### Point defects in crystals that contain titanium: change in volume per atom, distance to the site's neighbours and substitution energy

The table lists the change in volume per atom, distance to the site's neighbours and substitution energy of 7 point defects in crystals that contain titanium. All values were calculated with SevenNet-l3i5 in SevenNet 0.13.0.

| crystal | crystal structure | defect | change in volume (%) | mean distance to neighbours (Å) | substitution energy (eV) |
|---|---|---|---|---|---|
| HfTiO4 | Pmc2_1 | In-doped, cell of 24 atoms | 5.176 | 2.1224 | 6.0 |
| LiTiO2 | P4/mmm | N-doped, cell of 32 atoms | 0.230 | 2.0402 | 2.9 |
| Ti2Nb2CN3 | I4/mmm | B-doped, cell of 32 atoms | 0.960 | 2.2116 | 2.0 |
| Ti3Ni13 | P-6m2 | Co-doped, cell of 48 atoms | -0.089 | 2.5188 | 0.3 |
| TiVSi4 | P2_1/m | Mo-doped, cell of 24 atoms | 0.958 | 2.6338 | -0.1 |
| Ti3Al | P6_3/mmc | Ga-doped, cell of 24 atoms | -0.390 | 2.8523 | -0.2 |
| Ba2ZrTiO6 | P4mm | F-doped, cell of 40 atoms | -0.057 | 2.2804 | -0.9 |

The distance to the site's neighbours of Ga-doped Ti3Al is the largest in this set, at 2.8523 Å. At the other end, N-doped LiTiO2 has a distance to the site's neighbours of 2.0402 Å. There is an inverse tendency between substitution energy and distance to the site's neighbours. Crystals with a higher substitution energy mostly show a smaller distance to the site's neighbours. Mo-doped TiVSi4 and F-doped Ba2ZrTiO6 run against this trend. Mo-doped TiVSi4 has the higher substitution energy (-0.1 eV against -0.9 eV). Yet its distance to the site's neighbours is larger, at 2.6338 Å against 2.2804 Å. Splitting the table helps here. The 3 crystals that contain oxygen average 2.1477 Å in distance to the site's neighbours, and the rest average 2.5541 Å. Defect energies are given for neutral defects. The reference for exchanged atoms is the pure elements.